### Mean nearest-neighbour distance and density in crystals that contain zinc

Calculations with TM in VASP 6.6.1 give the mean nearest-neighbour distance and density of the 10 crystals that contain zinc shown in the table. Unlike the other quantities, the mean atomic mass is taken from the formula rather than calculated.

| crystal | mean atomic mass (u) | mean nearest-neighbour distance (Å) | density (g/cm³) |
|---|---|---|---|
| CaZnTe2 (P-31m) | 90 | 2.98 | 5.4 |
| ZnPb3Te4 (P-43m) | 150 | 2.83 | 6.0 |
| Zn3PbTe4 (P-43m) | 114 | 2.72 | 5.9 |
| Mg3ZnTe4 (P-43m) | 81 | 2.70 | 4.2 |
| ZnBeTe2 (R3m) | 82 | 2.48 | 5.5 |
| ZnGeAs2 (I-42d) | 72 | 2.43 | 5.4 |
| Zn2CdCo6Si3 (Cmmm) | 57 | 2.38 | 8.3 |
| ZnGeP2 (I-42d) | 50 | 2.33 | 4.2 |
| Zn3CdO4 (P-4m2) | 47 | 2.01 | 5.9 |
| VZnO3 (Cmcm) | 33 | 1.83 | 3.8 |

Crystals with a higher mean atomic mass generally have a larger mean nearest-neighbour distance. The tendency does not hold for ZnPb3Te4 and CaZnTe2: the mean atomic mass of ZnPb3Te4 is higher (150 u against 90 u), while its mean nearest-neighbour distance is smaller (2.83 Å against 2.98 Å). Of the crystals listed, CaZnTe2 has the largest mean nearest-neighbour distance (2.98 Å) and VZnO3 the smallest mean nearest-neighbour distance (1.83 Å).